Mean nearest-neighbour distance, density and formation energy across crystals that contain tantalum

For 12 crystals that contain tantalum, we calculated the mean nearest-neighbour distance, density and formation energy. The calculations used PET-OMat-S and were carried out in UPET. Unlike the other columns, the mean atomic mass is not a calculated value. It is read off the formula.

| crystal | structure | mean atomic mass (u) | mean nearest-neighbour distance (Å) | density (g/cm³) | formation energy (eV/atom) |
|---|---|---|---|---|---|
| TaNbBi2 | Imm2 | 173 | 2.8849 | 12.298 | 0.503 |
| Ta2Ag3W3 | R-3m | 155 | 2.7998 | 15.081 | 0.741 |
| ZrTa | P4/mmm | 136 | 2.9039 | 10.973 | 0.207 |
| TaNbMo3 | R3m | 112 | 2.7545 | 11.184 | -0.128 |
| Ta2Nb2Sb3As4P | Cm | 104 | 2.6726 | 8.664 | -0.313 |
| Ta7NbN8 | P-6m2 | 92 | 2.2138 | 14.180 | -1.099 |
| TaNb3As2N2 | Pmm2 | 80 | 2.4071 | 9.184 | -0.577 |
| TiTaNb2Ni8 | R3m | 74 | 2.5018 | 9.522 | -0.238 |
| TaVSi4 | C222 | 57 | 2.5287 | 6.895 | -0.459 |
| Ti2TaSiC2 | P-6m2 | 55 | 2.2369 | 7.345 | -0.789 |
| TaV4WC6 | P-6 | 53 | 2.1356 | 9.011 | -0.212 |
| Ti3TaSi8 | C222 | 46 | 2.5420 | 5.319 | -0.537 |

The formation energy and the mean nearest-neighbour distance mostly move together. A higher formation energy usually comes with a larger mean nearest-neighbour distance. TaV4WC6 and Ti3TaSi8 go against this tendency. TaV4WC6 has the higher formation energy, -0.212 eV/atom against -0.537 eV/atom. Yet its mean nearest-neighbour distance is smaller, 2.1356 Å against 2.5420 Å. Crystals that contain silicon number 3 here. They have a mean formation energy of -0.595 eV/atom, while the others have one of -0.124 eV/atom. The formation energy is highest for Ta2Ag3W3 (0.741 eV/atom) and lowest for Ta7NbN8 (-1.099 eV/atom). Whether all of these crystals can be made is a question these calculations leave open. Some exist only on paper.